Crystals of space group Cm and their density of states near the Fermi level and formation energy

The density of states near the Fermi level and formation energy were calculated for 8 crystals of space group Cm. The method is PBE. The program is SIESTA.

```
crystal        DOS within 0.2 eV of the Fermi level (states/eV per atom)  formation energy (eV/atom)
Si9C                                                                 0.0                       0.115
W3Si5Ge                                                              0.1                      -0.244
AlGa3As2N2                                                           0.1                      -0.219
Hf3NbC2N2                                                            0.3                      -1.393
Ag2As2TeSe2S3                                                        0.4                       0.018
BaLaBi2Sb2                                                           0.7                      -0.625
CoRu3Mo2                                                             1.0                       0.061
La6MgIn                                                              1.3                      -0.135
```

The density of states near the Fermi level ranges from 0.0 states/eV per atom for Si9C to 1.3 states/eV per atom for La6MgIn. In this table, the formation energy does not follow the density of states near the Fermi level in any clear way.